The table below lists the longitudinal speed of sound, estimated Vickers hardness, Poisson's ratio and volume per atom of 7 crystals that contain gallium. All values were calculated with r2SCAN in VASP 6.6.1.

| crystal | longitudinal speed of sound (km/s) | estimated Vickers hardness (GPa) | Poisson's ratio | volume per atom (Å³) |
|---|---|---|---|---|
| GaInSbP (R3m) | 4.5 | 5.2 | 0.260 | 27.23 |
| AlGa2SbAs2 (P3m1) | 5.0 | 6.2 | 0.241 | 24.82 |
| GaInP2 (R3m) | 5.5 | 6.5 | 0.261 | 22.96 |
| Ga6As5N (P31m) | 5.3 | 8.0 | 0.240 | 20.42 |
| GaInN2 (Cm) | 6.4 | 11.7 | 0.293 | 13.44 |
| AlGaPN (Pmm2) | 7.6 | 11.3 | 0.255 | 15.12 |
| GaIn5As6 (P31m) | 4.3 | 4.7 | 0.280 | 27.45 |

Every crystal held the opposite place in the ranking by volume per atom to its place in the ranking by estimated Vickers hardness. The volume per atom ranged from 13.44 Å³ for GaInN2 to 27.45 Å³ for GaIn5As6.